The table lists the Fermi velocity and net spin moment per atom of 11 crystals that contain iron, calculated with AM05 in VASP 6.6.1. Structural relaxation had been performed beforehand with PBEsol. Values of the mean atomic mass were taken from the formula of each crystal rather than from the calculations.

```
crystal   structure  mean Fermi velocity (×10⁵ m/s)  mean atomic mass (u)  net moment per atom (μB)
Fe2PBr         R-3m                            1.40                  55.6                      0.50
Fe2AsBr        R-3m                            1.71                  66.6                      1.00
Mn2FePt       F-43m                            1.81                  90.2                      1.94
Fe2SbBr        R-3m                            1.85                  78.3                      1.24
MnFe3        P4/mmm                            2.42                  55.6                      1.80
MnFe3          R-3m                            2.61                  55.6                      1.82
FeNiB2         Amm2                            2.75                  34.0                      0.20
FeCoNiPd       P2/m                            3.14                  70.0                      1.37
FeCo           Cmmm                            3.32                  57.4                      2.16
CrFeTe2       P-3m1                            3.74                  90.8                      1.00
FeNi         P4/mmm                            4.57                  57.3                      1.62
```

Within this set of crystals, the Fermi velocity showed no clear dependence on the net spin moment per atom. The Fermi velocity increased monotonically down the group in the series Fe2PBr 1.40 ×10⁵ m/s, Fe2AsBr 1.71 ×10⁵ m/s, Fe2SbBr 1.85 ×10⁵ m/s. The calculations placed FeNi at the top of the range in Fermi velocity, with 4.57 ×10⁵ m/s, and Fe2PBr at the bottom, with 1.40 ×10⁵ m/s.